Below are the calculated Debye temperature, shear modulus and density of 15 crystals of space group Pmm2. The calculations used MACE-MPA-0 as implemented in MACE 0.3.16.

```
crystal	elastic Debye temperature (K)	shear modulus (GPa)	density (g/cm³)
VWCN	529.8	128.69	11.27
CoNiCu2	415.3	70.22	8.90
TiTa2NbSi8	513.5	99.36	6.89
Fe3Co2Ni7	498.0	96.82	8.61
MnCd3Se4	174.7	12.97	5.03
AlGa3Bi3As	173.7	16.90	6.41
FeCo2Pd3	365.3	68.44	10.00
FeNi2Pt	402.0	96.10	12.21
KScZr2O6	343.1	25.54	4.06
MgZnHg2Se4	177.8	15.58	5.96
Co2Ni6Pd3Pt	393.1	81.47	10.83
Co5PdSi5Ge	422.0	59.49	7.13
In3As2P	233.2	23.24	5.08
GeSnPb3C3	244.5	34.62	8.51
Ti2CuPd	284.0	31.84	7.35
```

Crystals with a higher shear modulus tend to have a higher density as well, though not in every case. A departure from this pattern is seen for TiTa2NbSi8 and FeCo2Pd3. Their shear moduli are 99.36 GPa and 68.44 GPa, so TiTa2NbSi8 has the higher shear modulus, but the densities are 6.89 g/cm³ and 10.00 g/cm³, so the density of TiTa2NbSi8 is lower. Of the crystals in the table, 4 contain nickel. Their mean density is 10.14 g/cm³, against 7.06 g/cm³ for the others.